# Calculated volume per atom and density for crystals that contain tin

I ran SevenNet-l3i5 calculations in SevenNet for 12 crystals that contain tin and collected their volume per atom and density in the table below. The column with the mean atomic mass comes from the formula alone.

<table>
<tr><th>crystal</th><th>volume per atom (Å³)</th><th>density (g/cm³)</th><th>mean atomic mass (u)</th></tr>
<tr><td>Zn2Sn3S5 (I4/mmm)</td><td>22.25</td><td>4.831</td><td>65</td></tr>
<tr><td>BaTiSnPbO6 (Imm2)</td><td>15.43</td><td>6.532</td><td>61</td></tr>
<tr><td>Ti4AlW2Sn (R-3m)</td><td>16.66</td><td>8.779</td><td>88</td></tr>
<tr><td>Hf2Sn2Pb3C3 (R3m)</td><td>21.58</td><td>9.634</td><td>125</td></tr>
<tr><td>Sn2TeSe (P4/mmm)</td><td>30.31</td><td>6.082</td><td>111</td></tr>
<tr><td>Y6SnPb (P4/mmm)</td><td>28.85</td><td>6.183</td><td>107</td></tr>
<tr><td>MgNb2SnO8 (Amm2)</td><td>14.42</td><td>4.383</td><td>38</td></tr>
<tr><td>Ge2Sn (P3m1)</td><td>27.21</td><td>5.369</td><td>88</td></tr>
<tr><td>SnSb2O6 (R3)</td><td>15.63</td><td>5.409</td><td>51</td></tr>
<tr><td>ZrHf2Si4SnO16 (Immm)</td><td>10.39</td><td>6.229</td><td>39</td></tr>
<tr><td>NaSnS2 (Fd-3m)</td><td>22.57</td><td>3.785</td><td>51</td></tr>
<tr><td>Hf3Si2Ge2SnO16 (C2)</td><td>10.29</td><td>7.478</td><td>46</td></tr>
</table>

I see a tendency for the mean atomic mass to follow the volume per atom: where the volume per atom is larger, the mean atomic mass is mostly higher too. Not every crystal fits. Compared with Hf2Sn2Pb3C3, Ge2Sn has a larger volume per atom (27.21 Å³ versus 21.58 Å³) but a lower mean atomic mass (88 u versus 125 u). Taking only the 5 crystals that contain oxygen, I get a mean volume per atom of 13.23 Å³, compared with 24.20 Å³ for all other entries. Of all entries, Sn2TeSe shows the largest volume per atom (30.31 Å³), while Hf3Si2Ge2SnO16 shows the smallest volume per atom (10.29 Å³). Whether all of these crystals can actually be made is not something these calculations show. Some of them exist only on paper.